Listed below are the mean nearest-neighbour distance, elastic constant C44 and effective electron mass of 6 crystals of space group P3m1, as calculated in SIESTA with optB88-vdW.

| crystal | mean nearest-neighbour distance (Å) | C44 (GPa) | electron mass (mₑ) |
|---|---|---|---|
| Zn6Te2Se3S | 2.472 | 19.1 | 0.1 |
| Ga3InSe2S2 | 2.499 | 8.8 | 0.1 |
| ZnBeTeSe | 2.360 | 25.6 | 0.1 |
| YScAlN3 | 2.234 | 120.5 | 0.3 |
| YAlN2 | 2.022 | 27.7 | 0.3 |
| ZnBeS2 | 2.182 | 30.7 | 0.6 |

The elastic constant C44 and the effective electron mass tend to increase together: crystals with a higher elastic constant C44 mostly show a larger effective electron mass. The tendency does not hold for YScAlN3 and ZnBeS2. The elastic constant C44 is 120.5 GPa for YScAlN3 and 30.7 GPa for ZnBeS2, but the effective electron mass of YScAlN3, 0.3 mₑ, is smaller than the 0.6 mₑ of ZnBeS2. A mean elastic constant C44 of 17.8 GPa is found for the 3 crystals that contain selenium, compared with 59.6 GPa for the rest of the table. Among these crystals, the elastic constant C44 is highest for YScAlN3 (120.5 GPa) and lowest for Ga3InSe2S2 (8.8 GPa).